For 7 point defects in crystals that contain silicon, the table gives the outward shift of the neighbours and density of states near the Fermi level. The calculations used PBEsol as implemented in the unnamed code.

| crystal | crystal structure | defect | mean outward shift of neighbours (Å) | DOS within 0.4 eV of the Fermi level (states/eV per atom) |
|---|---|---|---|---|
| SiGe7Sn2 | Cm | Sn vacancy (next to 3 Ge and 1 Si), cell of 29 atoms | -0.49 | 0.24 |
| Si2GeC | P3m1 | Ge vacancy, cell of 35 atoms | -0.40 | 0.18 |
| ThTc2Si2 | I4/mmm | Tc vacancy, +1.6% biaxial strain in the (001) plane, cell of 24 atoms | -0.07 | 0.85 |
| TiTaSi4 | F222 | Si-on-Ta antisite, cell of 48 atoms | 0.00 | 0.34 |
| CaAl8Au4Si | P4mm | Au-on-Al antisite (site 1 of 4), cell of 28 atoms | 0.08 | 0.29 |
| Pt2Si3Sn2C3 | P3m1 | C vacancy (next to 3 Si), cell of 39 atoms | 0.11 | 0.31 |
| SiGeSn2 | P3m1 | Sn-on-Ge antisite (next to 1 Si and 3 Sn), cell of 32 atoms | 0.12 | 0.16 |

At 0.85 states/eV per atom, the density of states near the Fermi level of the Tc vacancy in ThTc2Si2 is the highest in the set. The density of states near the Fermi level of the Sn-on-Ge antisite in SiGeSn2 is the lowest, at 0.16 states/eV per atom. No clear relation between the outward shift of the neighbours and the density of states near the Fermi level is apparent in these data.